**Crystals that contain tin: density and volume per atom**

Using the chgnet package with CHGNet 0.3.0, the density and volume per atom were calculated for 15 crystals that contain tin. The table below shows what came out. The mean atomic mass is not a result of the calculations. It follows directly from the chemical formula.

| crystal | density (g/cm³) | mean atomic mass (u) | volume per atom (Å³) |
|---|---|---|---|
| SiSn (P3m1) | 4.40 | 73 | 27.728 |
| GeSn2C (Pmn2_1) | 6.10 | 81 | 21.903 |
| GdSn3 (Cu3Au type) | 8.12 | 128 | 26.257 |
| Sn6O (P-31m) | 6.97 | 104 | 24.769 |
| SnC (P6_3mc) | 6.59 | 65 | 16.458 |
| GeSnO4 (Pmn2_1) | 6.34 | 43 | 11.152 |
| LiAuSn2 (P-3m1) | 7.71 | 110 | 23.759 |
| IrSn2 (fluorite) | 10.79 | 143 | 22.032 |
| ZnSnN2 (Pna2_1) | 6.33 | 53 | 13.910 |
| ZnGeSn2N4 (I-4) | 6.30 | 54 | 14.226 |
| HfSnO4 (Cmmm) | 7.88 | 60 | 12.678 |
| SnS (rock salt) | 5.00 | 75 | 25.054 |
| Ta3SnS6 (P6_3/mcm) | 6.64 | 85 | 21.339 |
| LuAuSn (half-Heusler) | 11.08 | 164 | 24.521 |
| CoCu2AuSn4 (P3m1) | 9.03 | 107 | 19.713 |

The mean atomic mass and the density tend to go together here. In most cases, a crystal whose mean atomic mass is higher also has a density that is higher, although there can be exceptions. One exception is given by SiSn and GeSnO4, with values of mean atomic mass of 73 u and 43 u and values of density of 4.40 g/cm³ and 6.34 g/cm³. Here the crystal with the higher mean atomic mass, SiSn, has the lower density. Although the atoms in SiSn are heavier than those in GeSnO4, SiSn is still the less dense of the two. This follows from density being the mean atomic mass divided by the volume per atom: in SiSn each atom takes up 27.728 Å³, compared with 11.152 Å³. On average, the density is 9.27 g/cm³ for the 3 crystals that contain gold and 6.79 g/cm³ for all the others.